Below you find the density of states near the Fermi level and Fermi velocity of 17 crystals of three elements. None of these values were measured. They were calculated with WC in FLEUR. All structures had been relaxed in advance. That relaxation used PBEsol, a different method. The mean atomic mass is not a calculated result. It follows directly from the chemical formula.

```
crystal            DOS within 0.2 eV of the Fermi level (states/eV per atom)  mean Fermi velocity (×10⁵ m/s)  mean atomic mass (u)
ZnCuS2 (P3m1)                                                           0.46                           4.024                    48
Ti2SiGe (Pmmm)                                                          0.58                           3.842                    49
CoRuSi2 (P4/mmm)                                                        0.46                           3.928                    54
InNiSn (P3m1)                                                           0.44                           7.049                    97
Al2CoCu (Heusler)                                                       0.51                           5.620                    44
Ti2CuPt (P4mm)                                                          0.64                           3.452                    89
Ni2SeO (P4/mmm)                                                         0.88                           4.383                    53
Cu2AgPt (P4mm)                                                          0.35                           8.034                   108
Ti2GaRh (Pmmm)                                                          1.01                           2.868                    67
TiInRh2 (Heusler)                                                       0.93                           2.474                    92
InAgAu2 (F-43m)                                                         0.27                          13.107                   154
AlCoPt (P3m1)                                                           0.82                           3.289                    94
CoCuS2 (R-3m)                                                           0.59                           2.850                    47
Al2CuRh (Heusler)                                                       0.35                           8.535                    55
CoNiPt (P3m1)                                                           1.14                           3.366                   104
TaMn2Al (Heusler)                                                       0.77                           2.297                    79
AuSbTe2 (P3m1)                                                          0.34                           4.410                   143
```

Which crystal has the highest Fermi velocity? The answer is InAgAu2, with 13.107 ×10⁵ m/s. The lowest Fermi velocity is found for TaMn2Al, with 2.297 ×10⁵ m/s. There is a tendency in the table. Crystals with a higher Fermi velocity generally show a lower density of states near the Fermi level. It holds for most crystals, but not necessarily for all. Not every crystal follows this trend. Compare CoNiPt with TaMn2Al. CoNiPt has the higher Fermi velocity of the two, 3.366 ×10⁵ m/s against 2.297 ×10⁵ m/s. Yet its density of states near the Fermi level is higher, 1.14 states/eV per atom against 0.77 states/eV per atom. Take the 3 crystals that contain indium. Their Fermi velocity averages 7.543 ×10⁵ m/s. The other crystals average 4.350 ×10⁵ m/s. Ti2GaRh and CoCuS2 make an instructive pair. The Fermi velocity is 2.868 ×10⁵ m/s for Ti2GaRh and 2.850 ×10⁵ m/s for CoCuS2. The density of states near the Fermi level, however, is 1.01 states/eV per atom for Ti2GaRh and 0.59 states/eV per atom for CoCuS2.